The table lists 12 crystals of space group P4/mmm together with their densities of states near the Fermi level, calculated with WC in FLEUR. Before these calculations, the structures were relaxed with r2SCAN. The mean atomic mass is determined by the formula alone and requires no calculation.

```
crystal     DOS within 0.2 eV of the Fermi level (states/eV per atom)  mean atomic mass (u)
GaH2F                                                           0.059                 22.68
LiZnH2                                                          0.155                 18.58
BaSrTa2O6                                                       0.244                 68.28
Pt4SiGe                                                         0.269                146.84
SrNb2PbO6                                                       0.316                 57.66
Al3CuRu2                                                        0.361                 57.77
In4NiAg                                                         0.378                104.31
GaPt6Pb                                                         0.505                180.93
TaMo5                                                           0.549                110.12
TiNbAl2Ru4                                                      0.633                 74.88
TiNbAl5Cu                                                       0.733                 42.40
NaCuO2                                                          0.870                 29.63
```

The highest density of states near the Fermi level in the table belongs to NaCuO2, with 0.870 states/eV per atom, and the lowest to GaH2F, with 0.059 states/eV per atom. A relation between the density of states near the Fermi level and the mean atomic mass is not apparent from these data. A mean density of states near the Fermi level of 0.655 states/eV per atom is found for the 3 crystals that contain copper, and one of 0.345 states/eV per atom for the rest.